**Volume per atom, band gap on the k-point mesh, formation energy and lattice parameter c for a set of crystals of space group P-3c1**

For 12 crystals of space group P-3c1 we tabulate the volume per atom, band gap on the k-point mesh, formation energy and lattice parameter c. These are computed results, obtained with PBE+U using VASP 6.6.1. A gap below 0.1 eV counts as zero.

```
crystal      volume per atom (Å³)  gap on the k-point mesh (eV)  formation energy (eV/atom)   c (Å)
Nb2Co4O9                    11.21                          2.15                      -2.115  14.269
V2Zn2Hg2O9                  13.47                          0.49                      -1.590  14.835
Ta2V2Ni2O9                  11.37                          1.91                      -2.485  14.508
Mg2Zr2Cr2O9                 11.30                          3.53                      -3.126  14.221
Ta2Mn2Fe2O9                 11.87                          3.01                      -2.531  14.286
Ta2Mn2Cd2O9                 12.84                          2.25                      -2.486  14.534
V2Co4O9                     10.31                          1.14                      -1.784  13.783
Ta2Co4O9                    11.18                          2.23                      -2.256  14.259
CaV2Si2O8                   14.35                          2.53                      -2.977  15.356
Li2Ta2Co2O9                  9.98                          2.10                      -2.418  13.743
Nb2Mn2Fe2O9                 11.89                          0.12                      -2.275  14.550
Mn2Cr2Sb2O9                 11.95                          0.00                      -1.971  14.107
```

The volume per atom ranges from 9.98 Å³ for Li2Ta2Co2O9 up to 14.35 Å³ for CaV2Si2O8. As a general trend, a crystal with a larger volume per atom tends to have a larger lattice parameter c too. The trend does not hold for Mn2Cr2Sb2O9 and Nb2Co4O9. Although the volume per atom of Mn2Cr2Sb2O9 is larger (11.95 Å³ against 11.21 Å³), its lattice parameter c of 14.107 Å is smaller than the 14.269 Å of Nb2Co4O9. The 4 crystals that contain cobalt have a mean volume per atom of 10.67 Å³, the others a mean of 12.38 Å³. Consider V2Co4O9 10.31 Å³, Nb2Co4O9 11.21 Å³, Ta2Co4O9 11.18 Å³. A single element moves down its group here, yet the volume per atom follows no steady trend.

These results do not tell us which of the crystals can be made. Some of them exist only on paper.